For this exercise we computed the volume per atom and lattice parameter c of 6 crystals of space group I-42d that contain sulfur with CHGNet 0.3.0, using the chgnet package, and collected the results in the following table. Keep in mind that the mean atomic mass needs no calculation at all: the formula alone determines it.

| crystal | volume per atom (Å³) | mean atomic mass (u) | c (Å) |
|---|---|---|---|
| InAgS2 | 25.2 | 71.7 | 11.60 |
| CuInS2 | 21.7 | 60.6 | 11.25 |
| GaCuS2 | 19.1 | 49.3 | 10.63 |
| AgGaS2 | 22.0 | 60.4 | 10.54 |
| AlCuS2 | 18.7 | 38.7 | 10.35 |
| AlAgS2 | 21.7 | 49.7 | 10.35 |

Crystals with a higher mean atomic mass tend to have a larger volume per atom as well. Not every pair follows the trend. Compare CuInS2 and AgGaS2: the mean atomic mass is 60.6 u for CuInS2 and 60.4 u for AgGaS2, while the volume per atom is 21.7 Å³ and 22.0 Å³, so here the volume per atom is smaller for the crystal whose mean atomic mass is higher. Grouping the crystals gives the following means for the volume per atom: 19.8 Å³ for the 3 that contain copper, and 23.0 Å³ for the remainder.